The table lists the calculated volume per atom and formation energy of 16 crystals that contain aluminium, obtained at the TM level with VASP. Unlike the other columns, the mean atomic mass required no calculation beyond the formula.

| crystal | structure | volume per atom (Å³) | mean atomic mass (u) | formation energy (eV/atom) |
|---|---|---|---|---|
| Al2GaBi2P | Imm2 | 27.23 | 95.4 | 0.033 |
| Al12W | Im-3 | 16.19 | 39.0 | -0.056 |
| Al5Ni | I4/mcm | 15.22 | 32.3 | -0.214 |
| Ta4Al3 | P6/mmm | 16.41 | 115.0 | -0.218 |
| Al5Ru | I4/mcm | 16.22 | 39.3 | -0.265 |
| Al5Ir | I4/mcm | 16.26 | 54.5 | -0.389 |
| Al2GaAs2P | Imm2 | 21.73 | 50.8 | -0.398 |
| MnAlCo2 | Heusler | 11.17 | 49.9 | -0.405 |
| Ta2Al3Co | R-3m | 14.40 | 83.6 | -0.420 |
| Al2AsP | R3m | 21.40 | 40.0 | -0.459 |
| Al4SeC2S | I-4 | 15.64 | 30.4 | -0.498 |
| AlGaRu | Fdd2 | 13.73 | 65.9 | -0.630 |
| Al3GaRu2 | C2 | 13.70 | 58.8 | -0.662 |
| Al2Ru | Fddd | 13.67 | 51.7 | -0.700 |
| Sc2AlInN4 | Cmmm | 11.00 | 36.0 | -1.203 |
| Al3GaO6 | R3 | 8.84 | 24.7 | -2.854 |

Crystals with a larger volume per atom mostly had a higher formation energy as well. One exception was Al2AsP compared with Al5Ni. Its volume per atom was larger, at 21.40 Å³ versus 15.22 Å³, but its formation energy, at -0.459 eV/atom, was lower than the -0.214 eV/atom of Al5Ni.